Here the calculated maximum zone-centre phonon frequency without LO shift and mean nearest-neighbour distance are shown for 9 crystals of three elements. The values come from PBEsol calculations carried out in VASP 6.6.1. No calculation is involved in the mean atomic mass, which is obtained from the formula.

```json
[
  {"crystal": "TaNbC2", "structure": "Pmm2", "max. phonon at Γ, no LO shift (cm⁻¹)": 568.30, "mean atomic mass (u)": 74.47, "mean nearest-neighbour distance (Å)": 2.2534},
  {"crystal": "SrIn2P2", "structure": "P6_3/mmc", "max. phonon at Γ, no LO shift (cm⁻¹)": 276.09, "mean atomic mass (u)": 75.84, "mean nearest-neighbour distance (Å)": 2.7045},
  {"crystal": "CdAg2Pb", "structure": "Heusler", "max. phonon at Γ, no LO shift (cm⁻¹)": 98.76, "mean atomic mass (u)": 133.84, "mean nearest-neighbour distance (Å)": 2.9984},
  {"crystal": "Ca2AuAs", "structure": "Heusler", "max. phonon at Γ, no LO shift (cm⁻¹)": 194.52, "mean atomic mass (u)": 88.01, "mean nearest-neighbour distance (Å)": 3.0961},
  {"crystal": "BaMgAl3", "structure": "I-4m2", "max. phonon at Γ, no LO shift (cm⁻¹)": 323.06, "mean atomic mass (u)": 48.52, "mean nearest-neighbour distance (Å)": 2.8757},
  {"crystal": "AgPd2Ru", "structure": "Heusler", "max. phonon at Γ, no LO shift (cm⁻¹)": 192.51, "mean atomic mass (u)": 105.44, "mean nearest-neighbour distance (Å)": 2.6967},
  {"crystal": "MnCdSe2", "structure": "P3m1", "max. phonon at Γ, no LO shift (cm⁻¹)": 212.72, "mean atomic mass (u)": 81.32, "mean nearest-neighbour distance (Å)": 2.5409},
  {"crystal": "HfTi3O8", "structure": "P-4m2", "max. phonon at Γ, no LO shift (cm⁻¹)": 730.77, "mean atomic mass (u)": 37.51, "mean nearest-neighbour distance (Å)": 1.9341},
  {"crystal": "WMo3Si8", "structure": "Immm", "max. phonon at Γ, no LO shift (cm⁻¹)": 435.62, "mean atomic mass (u)": 58.03, "mean nearest-neighbour distance (Å)": 2.5862}
]
```

- At 730.77 cm⁻¹, the maximum zone-centre phonon frequency without LO shift of HfTi3O8 is the highest in this set, while CdAg2Pb has the lowest maximum zone-centre phonon frequency without LO shift, 98.76 cm⁻¹.
- In this table, a higher mean atomic mass mostly goes along with a lower maximum zone-centre phonon frequency without LO shift.
- One exception is TaNbC2 compared with BaMgAl3: its mean atomic mass is higher, 74.47 u against 48.52 u, but its maximum zone-centre phonon frequency without LO shift of 568.30 cm⁻¹ is higher than the 323.06 cm⁻¹ of BaMgAl3.
- A similar mean atomic mass does not mean a similar maximum zone-centre phonon frequency without LO shift here. The mean atomic mass is 74.47 u for TaNbC2 and 75.84 u for SrIn2P2, while the maximum zone-centre phonon frequency without LO shift is 568.30 cm⁻¹ and 276.09 cm⁻¹.